Below you will find 20 elemental crystals. Their volume per atom and density were computed with PBEsol+D3 in GPAW 26.7.0.

```
crystal,volume per atom (Å³),density (g/cm³)
Ga (P2_1/m),17.9,6.48
As (R-3m),20.7,6.02
Sb (R-3m),29.4,6.89
Sn (Immm),25.8,7.64
Bi (bcc),29.3,11.86
Pd (bcc),14.3,12.38
Sb (bcc),25.5,7.92
Au (Pm-3m),19.2,17.07
Cl (Cmce),23.6,2.49
As (Pm-3m),19.2,6.49
Cu (P6_3/mmc),11.0,9.58
Sb (fcc),25.3,7.98
Al (P6_3/mmc),15.9,2.81
Sn (I4_1/amd),26.3,7.49
Sn (bcc),25.3,7.80
Ag (bcc),16.3,10.98
Sb (I4/mmm),25.9,7.82
Ge (Cmmm),18.1,6.66
Ag (fcc),16.0,11.17
I (Cmce),37.6,5.61
```

In this table there is no clear relation between density and volume per atom. All density comparisons on this page rest on one relation. Density equals mean atomic mass over volume per atom, and with u and Å³ as units a factor of 1.6605 gives g/cm³. The volume per atom ranges from 11.0 Å³ for Cu up to 37.6 Å³ for I.